### The volume per atom and formation energy of crystals of three elements

We calculate the volume per atom and formation energy of 8 crystals of three elements with SevenNet-0, using SevenNet 0.13.0, and collect the values in the table below.

| crystal | volume per atom (Å³) | formation energy (eV/atom) |
|---|---|---|
| TaNbMo (I4mm) | 17.452 | -0.21 |
| Ni3Sn3Sb (Cm) | 18.335 | -0.25 |
| Ti3NbAl12 (Im-3m) | 15.783 | -0.47 |
| Ti4WC5 (R-3m) | 10.243 | -0.77 |
| Al2NiPt (Pmn2_1) | 13.997 | -0.82 |
| Cu2SnF6 (P-31m) | 13.305 | -1.77 |
| TiGeO4 (P-42_1m) | 10.274 | -2.31 |
| HfSi3O8 (Fmm2) | 20.752 | -2.96 |

The volume per atom is largest for HfSi3O8, at 20.752 Å³, and smallest for Ti4WC5, at 10.243 Å³. Comparing the volume per atom with the formation energy, we see no consistent pattern in this table. Although Ti4WC5 and TiGeO4 share almost the same volume per atom (10.243 Å³ and 10.274 Å³), their formation energy is clearly different, -0.77 eV/atom and -2.31 eV/atom.